**Crystals of space group P4/mmm: Fermi velocity and volume per atom**

We calculated the Fermi velocity and volume per atom of 16 crystals of space group P4/mmm. The method was PBEsol, and the program was SIESTA 5.4.2.

<table>
<tr><th>crystal</th><th>mean Fermi velocity (×10⁵ m/s)</th><th>volume per atom (Å³)</th></tr>
<tr><td>CdCu</td><td>14.0</td><td>15.4</td></tr>
<tr><td>HgCdSe2</td><td>5.5</td><td>22.2</td></tr>
<tr><td>Ti2InW</td><td>3.4</td><td>17.1</td></tr>
<tr><td>Sc2ZnPb</td><td>3.2</td><td>20.7</td></tr>
<tr><td>FeNi</td><td>4.7</td><td>10.8</td></tr>
<tr><td>LaMnAu2</td><td>4.6</td><td>20.1</td></tr>
<tr><td>AlNi</td><td>7.0</td><td>11.8</td></tr>
<tr><td>PdPt</td><td>3.4</td><td>14.6</td></tr>
<tr><td>ZrMoN2</td><td>5.3</td><td>10.9</td></tr>
<tr><td>GaSb</td><td>10.9</td><td>23.4</td></tr>
<tr><td>Ti2ZnPd</td><td>2.6</td><td>15.1</td></tr>
<tr><td>In2AgN</td><td>3.5</td><td>24.3</td></tr>
<tr><td>LaHfN2</td><td>7.7</td><td>14.7</td></tr>
<tr><td>TaAu3</td><td>6.6</td><td>17.2</td></tr>
<tr><td>FePd</td><td>4.7</td><td>13.2</td></tr>
<tr><td>NbMoN2</td><td>5.7</td><td>10.3</td></tr>
</table>

The volume per atom of In2AgN is the largest in this set, at 24.3 Å³. At the other end, NbMoN2 has a volume per atom of 10.3 Å³. The data give no sign of a systematic connection between Fermi velocity and volume per atom.